**Density, mean nearest-neighbour distance, band gap and lattice parameter c: values for crystals of space group R-3m that contain hydrogen**

Calculations with PBEsol in ABINIT 10.8.3 supplied the density, mean nearest-neighbour distance, band gap and lattice parameter c shown below for 6 crystals of space group R-3m that contain hydrogen.

```
crystal   density (g/cm³)  mean nearest-neighbour distance (Å)  band gap (eV)   c (Å)
Al3GaH12              1.4                               1.7268           1.87  15.780
AlGa3H12              2.1                               1.7372           0.57  15.891
ScTiH4                3.4                               1.9208           0.00  15.716
ScHfH4                7.3                               2.0204           0.00  16.320
ScZrH4                4.4                               2.0496           0.00  16.435
Sr2HN                 4.1                               2.6217           1.75  18.731
```

A larger mean nearest-neighbour distance generally goes with a larger lattice parameter c in this table, with some exceptions. One exception is ScTiH4: its mean nearest-neighbour distance of 1.9208 Å is larger than the 1.7268 Å of Al3GaH12, but its lattice parameter c, 15.716 Å, is smaller than that of Al3GaH12, 15.780 Å.